### Crystals of space group Amm2 and their volume per atom, density and formation energy

Calculations with VASP at the r2SCAN+D3(BJ) level have now been completed for 7 crystals of space group Amm2, and the table gives their volume per atom, density and formation energy.

```
crystal    volume per atom (Å³)  density (g/cm³)  formation energy (eV/atom)
GaB5P2N4                 12.133            2.757                      −0.065
B2PN                     12.468            2.217                      −0.302
Ga3PN2                   14.064            5.277                      −0.045
AlBAsN                   16.065            3.275                      −0.646
Ge7C                     19.839            5.445                       0.328
Ge7Sn                    24.081            5.405                       0.037
Cs2AgAuO2                29.488            5.656                      −0.885
```

At 5.656 g/cm³, the density of Cs2AgAuO2 is the highest in the set, while B2PN comes lowest with 2.217 g/cm³. As a rule, a higher density goes along with a larger volume per atom in this table. For GaB5P2N4 and B2PN, things go the other way: GaB5P2N4 leads in density with 2.757 g/cm³ against 2.217 g/cm³, but its volume per atom is smaller, at 12.133 Å³ compared with 12.468 Å³. The relation used here is simple: mean atomic mass divided by volume per atom gives the density. In u per Å³ this must be multiplied by 1.6605 to reach g/cm³. The 3 crystals that contain boron have a mean density of 2.750 g/cm³, and the others one of 5.446 g/cm³.